The table lists the Young's modulus, volume per atom and bulk modulus of 6 crystals of three elements, calculated with WC in SIESTA. The mean atomic mass column is derived from the formula, not computed.

| crystal | structure | mean atomic mass (u) | Young's modulus (GPa) | volume per atom (Å³) | bulk modulus (GPa) |
|---|---|---|---|---|---|
| Li2AgF3 | P6_3/mcm | 29.79 | 59 | 10.7 | 68 |
| BaAg2Se2 | I4/mmm | 102.20 | 62 | 24.4 | 58 |
| CaPbF4 | R-3m | 53.88 | 75 | 15.1 | 86 |
| Ca3AsN | Pm-3m | 41.83 | 132 | 20.9 | 65 |
| MgZnO2 | R-3m | 30.42 | 239 | 9.6 | 167 |
| Sc2GaN3 | I4/mmm | 33.61 | 352 | 10.8 | 206 |

In most cases, a crystal with a larger volume per atom also has a higher mean atomic mass. One exception is Li2AgF3 compared with MgZnO2: a larger volume per atom (10.7 Å³ against 9.6 Å³), but a lower mean atomic mass (29.79 u against 30.42 u). The largest volume per atom belongs to BaAg2Se2 at 24.4 Å³, the smallest volume per atom to MgZnO2 at 9.6 Å³.